Point defects in crystals that contain thallium: calculated gap between filled and empty levels and defect formation energy

For 8 point defects in crystals that contain thallium, we calculated the gap between filled and empty levels and defect formation energy with r2SCAN, using VASP, and the results are collected in the table below.

```
crystal     crystal structure                               defect  gap between filled and empty levels (eV)  defect formation energy (eV)
InTlTe2                I4/mcm  In-on-Tl antisite, cell of 32 atoms                                     0.801                         0.432
Tl2O                        –  Tl vacancy, sheet, cell of 35 atoms                                     0.000                         0.564
Tl3AsSe3                  R3m    Se interstitial, cell of 29 atoms                                     1.158                         0.612
CsKTl2O2                  P-1    Cs interstitial, cell of 37 atoms                                     0.000                         1.681
Tl3SbS3                   R3m         Tl vacancy, cell of 27 atoms                                     0.000                         1.801
Tl2HgSiTe4              I-42m         Si vacancy, cell of 31 atoms                                     0.806                         1.952
Ba2TlPCl2               P-6m2  Tl-on-Ba antisite, cell of 24 atoms                                     0.398                         2.213
NaTlO2                   R-3m         Na vacancy, cell of 27 atoms                                     0.000                         4.444
```

Sorting the crystals by gap between filled and empty levels brings no visible order to their defect formation energy. Among these crystals, the Na vacancy in NaTlO2 has the highest defect formation energy at 4.444 eV, while the In-on-Tl antisite in InTlTe2 has the lowest at 0.432 eV. Energies of the neutral defects are given relative to the pure elements, with which atoms are exchanged.